Calculated Young's modulus, Debye temperature, entropy at 298 K and band gap of crystals that contain yttrium

For each of 11 crystals that contain yttrium, the table gives the Young's modulus, Debye temperature, entropy at 298 K and band gap as calculated with PBEsol in VASP 6.6.1.

\begin{tabular}{lrrrrr}
\hline
crystal & structure & Young's modulus (GPa) & elastic Debye temperature (K) & entropy at 298 K (J/(K·mol of atoms)) & band gap (eV) \\
\hline
KYTe2 & R-3m & 46 & 202 & 44 & 1.129 \\
Y2TlAg & Heusler & 77 & 215 & 49 & 0.000 \\
Y3Ag2Ir & P-3m1 & 96 & 245 & 45 & 0.000 \\
YCu2Sn & Heusler & 103 & 285 & 41 & 0.000 \\
YTaS4 & P2/c & 79 & 288 & 30 & 0.923 \\
La3YAs4 & Pm-3m & 109 & 294 & 38 & 0.000 \\
Lu3YNi4Sb4 & P-43m & 164 & 325 & 35 & 0.217 \\
YScN2 & R3m & 92 & 376 & 19 & 2.138 \\
YSc2N3 & I4/mmm & 349 & 771 & 19 & 0.000 \\
Y2MgB6 & R-3m & 320 & 814 & 15 & 0.000 \\
YB2C2 & P4/mbm & 322 & 832 & 12 & 0.000 \\
\hline
\end{tabular}

The Young's modulus ranges from 46 GPa for KYTe2 to 349 GPa for YSc2N3. Where the Debye temperature is higher, the Young's modulus is generally higher too. YTaS4 is an exception: its Debye temperature is higher than that of Y3Ag2Ir (288 K against 245 K), yet its Young's modulus is lower (79 GPa against 96 GPa). YScN2 and YCu2Sn likewise break the trend. The Debye temperature of YScN2 is higher, at 376 K compared with 285 K, whereas its Young's modulus is lower: 92 GPa against 103 GPa for YCu2Sn.

Measured band gaps are usually larger than those calculated with PBEsol.